Below are 10 crystals of four elements. The density, volume per atom and formation energy in the table come from PBE calculations run in VASP. The calculations do not produce the mean atomic mass. It is taken from the formula.

```
crystal       structure  density (g/cm³)  volume per atom (Å³)  mean atomic mass (u)  formation energy (eV/atom)
ScAlBr4Cl2          P-1            3.602                  26.6                 57.81                       -1.49
Sn6TeSe2S3       P4/mmm            5.522                  27.4                 91.17                       -0.35
Ba2TaSbO6         Fm-3m            7.091                  15.8                 67.34                       -2.53
ZrTi2Si3O12          P1            2.497                  17.1                 25.73                       -2.95
Ga2In2AsP3          R3m            4.579                  24.3                 67.12                       -0.27
ZrHfTi6N8          Amm2            6.759                  10.3                 41.81                       -1.71
Ca2VInO6         P2_1/c            4.593                  12.4                 34.19                       -2.39
Ga4In2Sb5P           Pm            5.233                  30.4                 95.69                       -0.15
La2Al4Ni3Ag3       Amm2            6.667                  18.4                 73.79                       -0.39
YAuH2O4              Pm            6.559                  11.1                 43.99                       -1.38
```

The extremes of the volume per atom are Ga4In2Sb5P at 30.4 Å³ and ZrHfTi6N8 at 10.3 Å³. There is a tendency for the mean atomic mass to be higher where the volume per atom is larger.

The trend breaks for ZrTi2Si3O12 and YAuH2O4. Although ZrTi2Si3O12 has the larger volume per atom of the two (17.1 Å³ and 11.1 Å³), its mean atomic mass is lower, at 25.73 u against 43.99 u. ScAlBr4Cl2 and Ba2TaSbO6 are another exception: ScAlBr4Cl2 has the larger volume per atom (26.6 Å³ against 15.8 Å³), yet its mean atomic mass is lower, at 57.81 u compared with 67.34 u for Ba2TaSbO6. Split the table into the 4 crystals that contain oxygen and the others: the mean volume per atom is 14.1 Å³ for the first group and 22.9 Å³ for the second.